For 19 crystals that contain phosphorus, we calculated the effective hole mass and band gap with PBE+D4, using CP2K, and gathered the results in the table. The atomic positions and cell shapes come from an earlier relaxation with PBEsol.

| crystal | structure | hole mass (mₑ) | band gap (eV) |
|---|---|---|---|
| In3AsP2 | I-4m2 | 0.1 | 0.32 |
| AlGaIn4P6 | P1 | 0.2 | 1.05 |
| GaBP2 | P3m1 | 0.3 | 0.34 |
| AlIn3As2P2 | Fmm2 | 0.1 | 0.65 |
| AlGaIn6P8 | Pm | 0.2 | 0.80 |
| BaAlPO3F2 | P-62c | 3.4 | 0.53 |
| AlGa5P4N2 | Cm | 0.3 | 0.32 |
| Al5As3P2 | Imm2 | 0.3 | 1.51 |
| Na3As2PI2 | Fmm2 | 0.8 | 1.11 |
| Al3GaIn8P12 | P1 | 0.2 | 1.14 |
| Al5Ga2InAs6P2 | Pm | 0.3 | 1.29 |
| AlGa3As3P | R3m | 0.1 | 0.95 |
| Al2AsP | P-4m2 | 0.3 | 1.25 |
| GaIn3P4 | R3m | 0.1 | 0.54 |
| AlIn3P4 | R3m | 0.2 | 1.06 |
| AlInAsP | I2_12_12_1 | 0.3 | 1.26 |
| AlIn2P3 | Cm | 0.2 | 1.30 |
| AlGa4InAs2P4 | Cm | 0.2 | 1.22 |
| Na3As2PBr2 | Fmm2 | 0.6 | 0.65 |

In this set, the band gap does not follow the effective hole mass in any obvious way. Split the table in two. The 14 crystals that contain aluminium average 1.02 eV in band gap, the others 0.59 eV.